For 15 crystals of four elements, the band gap on the k-point mesh and maximum atomic spin moment were computed with PBE+U. The program used was VASP. The table summarises the results. A gap below 0.1 eV counts as zero.

| crystal | gap on the k-point mesh (eV) | max. spin moment of an atom (μB) |
|---|---|---|
| Cs2HfNi3F12 (R-3m) | 4.7 | 1.8 |
| Sr4LaV5O15 (C2/m) | 0.0 | 1.4 |
| K3FePtO4 (Cmcm) | 0.6 | 4.2 |
| La4CoCuO8 (Cmmm) | 0.0 | 2.6 |
| EuZn2GaGe (P4/nmm) | 0.0 | 6.7 |
| Mn3NiCu2O8 (R-3m) | 0.0 | 3.6 |
| SrCa3Mn2O8 (P4mm) | 0.8 | 3.0 |
| Li3CdFe4O8 (C2/m) | 0.1 | 4.3 |
| Zn3Fe8CoO16 (P-4m2) | 1.3 | 4.3 |
| Sr2CrOF6 (Cc) | 0.7 | 2.3 |
| BaEuSi4As4 (P4_2mc) | 0.0 | 6.8 |
| Sr5Mn2SbO10 (I4/mmm) | 0.0 | 3.6 |
| Mn5Cu2Si4O14 (P-1) | 1.5 | 4.6 |
| Ni6BiPO12 (F-43m) | 0.0 | 1.7 |
| Li2VOF5 (P3_1) | 2.9 | 0.0 |

The maximum atomic spin moment ranges from 0.0 μB for Li2VOF5 to 6.8 μB for BaEuSi4As4. If we compare maximum atomic spin moment and band gap on the k-point mesh, no consistent pattern emerges in this set.